## Volume per atom and density of crystals of space group P6_3/mmc

We ran PBE+D3(BJ) calculations in the unnamed code for 10 crystals of space group P6_3/mmc. The table shows the resulting volume per atom and density. Unlike the other columns, the mean atomic mass follows directly from the formula.

| crystal | mean atomic mass (u) | volume per atom (Å³) | density (g/cm³) |
|---|---|---|---|
| Na | 22.99 | 34.1 | 1.1 |
| SrO | 51.81 | 20.2 | 4.3 |
| Ga | 69.72 | 18.0 | 6.4 |
| La | 138.91 | 34.3 | 6.7 |
| Zr | 91.22 | 22.4 | 6.8 |
| Cr | 52.00 | 11.6 | 7.4 |
| Ni2Si | 48.49 | 10.6 | 7.6 |
| Fe | 55.84 | 11.7 | 7.9 |
| Cu | 63.55 | 11.3 | 9.3 |
| Rh | 102.91 | 13.7 | 12.5 |

- In volume per atom, Ni2Si sits at the bottom with 10.6 Å³. La sits at the top with 34.3 Å³.
- The density and the volume per atom mostly run against each other: a higher density usually means a smaller volume per atom.
- The trend fails for Rh and Ni2Si. Rh has the higher density of the two, 12.5 g/cm³ against 7.6 g/cm³. Still, its volume per atom is larger, at 13.7 Å³ against 10.6 Å³.
- Rh has the larger volume per atom but is still denser than Ni2Si. The reason is its heavier atoms: the mean atomic mass is 102.91 u against 48.49 u. Density is mean atomic mass over volume per atom.
- La and SrO break the trend too. The density is 6.7 g/cm³ for La and 4.3 g/cm³ for SrO, so it is higher for La. The volume per atom is 34.3 Å³ for La and 20.2 Å³ for SrO, so La's volume per atom is larger.
- Why is La denser than SrO when its volume per atom is larger? Its mean atomic mass is higher: 138.91 u against 51.81 u. Density is mean atomic mass over volume per atom.